A table of lattice parameter a and density for crystals of space group I-43m that contain silicon

Using PBE in VASP, we calculated the lattice parameter a and density of 6 crystals of space group I-43m that contain silicon, and the results are listed below. For mean atomic mass, the formula is all that is needed, so this column is not a calculated property.

| crystal | a (Å) | density (g/cm³) | mean atomic mass (u) |
|---|---|---|---|
| SiSe4 | 6.317 | 4.531 | 68.8 |
| Si3Sn2 | 7.501 | 5.061 | 64.3 |
| Zr4Si3 | 6.459 | 5.535 | 64.2 |
| Mo3Si4 | 6.023 | 6.082 | 57.2 |
| Si4O | 5.365 | 2.759 | 25.7 |
| Si4N | 5.334 | 2.764 | 25.3 |

There is a general tendency for the mean atomic mass to be higher in crystals whose lattice parameter a is larger. Counterexample: Si3Sn2, lattice parameter a 7.501 Å, mean atomic mass 64.3 u, against SiSe4, lattice parameter a 6.317 Å, mean atomic mass 68.8 u. The lattice parameter a is larger for Si3Sn2, the mean atomic mass lower. The largest lattice parameter a in the table belongs to Si3Sn2 (7.501 Å). The smallest lattice parameter a belongs to Si4N (5.334 Å). Volumes from PBE tend to be a little larger than measured ones, which makes the densities slightly low.